## Crystals that contain germanium: calculated band gap and effective electron mass

The following table reports calculated band gap and effective electron mass for 13 crystals that contain germanium, obtained with PBEsol in SIESTA 5.4.2. Structural relaxation had been carried out separately with r2SCAN before the properties were computed. The mean atomic mass is included for reference and is fixed by the formula, independent of the calculations.

\begin{tabular}{lrrrr}
\hline
crystal & structure & band gap (eV) & electron mass (mₑ) & mean atomic mass (u) \\
\hline
HfGeO3 & cubic perovskite & 1.41 & 0.27 & 59.82 \\
In2SiGeO7 & Cm & 2.37 & 0.29 & 40.21 \\
Ga2SiGeO7 & Cm & 2.70 & 0.32 & 32.01 \\
Si6Ge3Sn3N16 & P1 & 2.65 & 0.34 & 34.52 \\
LuYGe2O7 & C2 & 3.83 & 0.41 & 47.38 \\
HfGeO4 & P2\_1/c & 2.48 & 0.42 & 52.52 \\
Al2SiGeO7 & Cm & 3.63 & 0.44 & 24.24 \\
LuYSiGeO7 & P1 & 4.31 & 0.44 & 43.33 \\
Si3Ge2PbN8 & Pm & 1.56 & 0.47 & 39.20 \\
MgSiGeSnN4 & Cm & 0.90 & 0.54 & 37.47 \\
HfSiGeO6 & P2 & 4.49 & 0.66 & 41.69 \\
SiGePbO6 & P2 & 1.62 & 0.75 & 44.88 \\
ZrHf2GeO8 & P2 & 3.68 & 1.07 & 54.07 \\
\hline
\end{tabular}

Among the crystals considered, ZrHf2GeO8 has the largest effective electron mass (1.07 mₑ), whereas HfGeO3 has the smallest effective electron mass (0.27 mₑ). No systematic correlation between the band gap and the effective electron mass is apparent in these data. Al2SiGeO7 and ZrHf2GeO8 have nearly the same band gap (3.63 eV and 3.68 eV) but clearly different values of the effective electron mass (0.44 mₑ and 1.07 mₑ). The effective electron mass declines steadily along Al2SiGeO7 0.44 mₑ, Ga2SiGeO7 0.32 mₑ, In2SiGeO7 0.29 mₑ, a series in which one element descends through its group while the rest of the composition is unchanged. These results do not indicate whether each crystal can be prepared, and some of the structures exist only on paper.